Crystals of the NiAs type: density of states near the Fermi level and lattice parameter a

Each row of the table belongs to one of 11 crystals of the NiAs type and gives density of states near the Fermi level and lattice parameter a, calculated with WC in SIESTA.

| crystal | DOS within 0.2 eV of the Fermi level (states/eV per atom) | a (Å) |
|---|---|---|
| CuBi | 0.4 | 4.4075 |
| InBi | 0.6 | 4.1913 |
| RhBi | 0.7 | 4.1690 |
| NiTe | 0.6 | 4.0100 |
| ZnSe | 0.1 | 3.7808 |
| NiSe | 0.7 | 3.6781 |
| TiAs | 0.8 | 3.6325 |
| CoSe | 1.0 | 3.5936 |
| TaAs | 0.3 | 3.3621 |
| ZrN | 0.3 | 3.1725 |
| BP | 0.3 | 3.0696 |

At the top of the range, CuBi reaches a lattice parameter a of 4.4075 Å. At the bottom stands BP with 3.0696 Å. Here, knowing the density of states near the Fermi level of a crystal says little about its lattice parameter a. The 3 crystals that contain bismuth have a mean lattice parameter a of 4.2559 Å, the others one of 3.5374 Å.